This entry covers 9 crystals of four elements. Their minimum direct gap, mean nearest-neighbour distance and density come from r2SCAN calculations run in GPAW. Keep in mind that the mean atomic mass comes straight from the formula, not from the calculations.

| crystal | structure | minimum direct gap (eV) | mean atomic mass (u) | mean nearest-neighbour distance (Å) | density (g/cm³) |
|---|---|---|---|---|---|
| KInTeS | Pmm2 | 0.5 | 78.39 | 2.7251 | 3.55 |
| Al4In2As3P3 | Cm | 2.1 | 54.60 | 2.4321 | 3.89 |
| Na2LiTlF6 | Fm-3m | 4.1 | 37.13 | 2.1708 | 4.47 |
| Cd4TeSeS2 | P3m1 | 0.4 | 90.04 | 2.6048 | 5.26 |
| BaSrTi2O6 | Imm2 | 2.4 | 41.67 | 2.0680 | 5.51 |
| CdCu2GeSe4 | I-42m | 0.1 | 78.50 | 2.4401 | 5.63 |
| Zr2HfSiO8 | Immm | 3.1 | 43.08 | 1.9174 | 6.25 |
| TaCu3As2I2 | Cmm2 | 1.0 | 96.90 | 2.4670 | 6.30 |
| ZnBeHgTe3 | P3m1 | 1.0 | 109.63 | 2.5788 | 6.35 |

Crystals with a larger minimum direct gap mostly have a smaller mean nearest-neighbour distance. KInTeS does not fit this tendency. Its minimum direct gap is larger than that of CdCu2GeSe4 (0.5 eV against 0.1 eV), yet its mean nearest-neighbour distance is larger (2.7251 Å against 2.4401 Å). The 3 crystals that contain tellurium have a mean minimum direct gap of 0.6 eV, the others one of 2.1 eV.

Keep in mind that these calculations say nothing about whether each crystal can be made. Some are known only from calculations.